### Table of lattice parameter a and minimum direct gap for crystals of space group R-3

The table lists the lattice parameter a and minimum direct gap of 8 crystals of space group R-3. All values were calculated with PBE+D3 in SIESTA.

```
crystal  a (Å)  minimum direct gap (eV)
BiI3     7.529                    2.336
SbI3     7.409                    2.021
AsI3     7.118                    1.939
PI3      6.964                    1.852
SrSnO3   5.705                    2.910
LiBiO3   5.560                    0.978
ZnSnO3   5.396                    1.290
CdSnF6   5.207                    3.584
```

Of all the crystals, CdSnF6 has the largest minimum direct gap. It is 3.584 eV. At the other end stands LiBiO3, with 0.978 eV. Is the lattice parameter a related to the minimum direct gap here? The table shows no clear link. Now group the crystals. Those that contain tin number 3. Their minimum direct gap averages 2.595 eV, against 1.825 eV for the others. The series PI3 1.852 eV, AsI3 1.939 eV, SbI3 2.021 eV, BiI3 2.336 eV changes one element down a group. The minimum direct gap increases at each step.